The maximum shift of a host atom and maximum atomic spin moment listed here for 12 point defects in crystals that contain cobalt are calculated values. We obtained them with r2SCAN in the unnamed code.

| crystal | crystal structure | defect | max. shift of a host atom (Å) | max. spin moment of an atom (μB) |
|---|---|---|---|---|
| Mn3Co2Ni7 | P2/m | Ni vacancy (site 5 of 5), cell of 23 atoms | 0.10 | 3.62 |
| Fe9CoPt2 | P2/m | Pt-on-Fe antisite (site 3 of 6), cell of 24 atoms | 0.08 | 3.12 |
| GaFe3Co4 | P4/mmm | Ga-on-Co antisite, cell of 32 atoms | 0.09 | 3.11 |
| CoMoTeO6 | – | Mo vacancy, sheet, cell of 35 atoms | 1.85 | 2.66 |
| Th2Co17 | R-3m | Th vacancy, cell of 37 atoms | 0.08 | 2.03 |
| Co5Ni4 | I4/mmm | Co vacancy (next to 8 Co and 4 Ni), cell of 26 atoms | 0.03 | 2.02 |
| TaCo4Ir | F-43m | Co vacancy, cell of 23 atoms | 0.11 | 1.88 |
| Co3CuN | Pm-3m | N vacancy, cell of 34 atoms | 0.11 | 1.73 |
| Hf3NbCo8 | R3m | Hf vacancy (next to 12 Co, 1 Hf and 3 Nb), cell of 35 atoms | 0.43 | 1.51 |
| Co9Ge4B2 | I-42m | Co interstitial, cell of 31 atoms | 0.29 | 1.17 |
| Co7RuSi8 | R3 | Si vacancy (site 4 of 4), cell of 31 atoms | 0.10 | 0.94 |
| TiCoSb | half-Heusler | Co vacancy, cell of 23 atoms | 0.05 | 0.27 |

The Ni vacancy in Mn3Co2Ni7 has the largest maximum atomic spin moment in the table, at 3.62 μB. The smallest maximum atomic spin moment belongs to the Co vacancy in TiCoSb, at 0.27 μB. Within this set, there is no clear link between maximum atomic spin moment and maximum shift of a host atom.